Comparing crystals that contain tellurium by minimum direct gap, formation energy and density

For each of 14 crystals that contain tellurium, the table gives the minimum direct gap, formation energy and density, computed with LDA using the CP2K 2026.2 code.

| crystal | structure | minimum direct gap (eV) | formation energy (eV/atom) | density (g/cm³) |
|---|---|---|---|---|
| K2Te | antifluorite | 2.2 | -1.06 | 2.7 |
| Mg2TeSe | I-42d | 2.1 | -0.99 | 3.6 |
| Al2TeSe | P3m1 | 1.3 | -0.51 | 4.0 |
| MgZnTe2 | P-4m2 | 1.6 | -0.60 | 4.8 |
| KLaTe2 | R-3m | 1.8 | -1.50 | 5.0 |
| Zn6Te2SeS3 | Pmm2 | 1.1 | -0.68 | 5.2 |
| Zn4Te3Se | P-43m | 1.1 | -0.47 | 5.8 |
| Zn4Te3Se | P-4m2 | 1.1 | -0.47 | 5.8 |
| As2Te2S | R3m | 0.2 | -0.06 | 6.1 |
| LaYTe3 | P3m1 | 0.8 | -1.36 | 6.1 |
| Rb2HgSnTe4 | I-42m | 0.7 | -0.59 | 6.1 |
| ZnPbTe2 | P6_3mc | 0.8 | -0.21 | 6.7 |
| Bi2Sb2Te2Se3S | Pm | 0.4 | -0.21 | 7.1 |
| Hg3Pb2Te5 | I-4m2 | 0.6 | -0.09 | 7.3 |

The minimum direct gap and the density pull in opposite directions for most of these crystals, a larger minimum direct gap generally coming with a lower density. The trend is not without exceptions. The minimum direct gap of KLaTe2 is larger than that of Al2TeSe, 1.8 eV compared with 1.3 eV, but the density of KLaTe2 is higher: 5.0 g/cm³ against 4.0 g/cm³. Of all the crystals here, Hg3Pb2Te5 has the highest density, at 7.3 g/cm³, and K2Te the lowest density, at 2.7 g/cm³.

LDA usually gives volumes slightly smaller than measured ones, and so densities that are slightly too high. Not all of these crystals have necessarily been made, and calculations like these cannot show whether they can be. Some exist only in theory.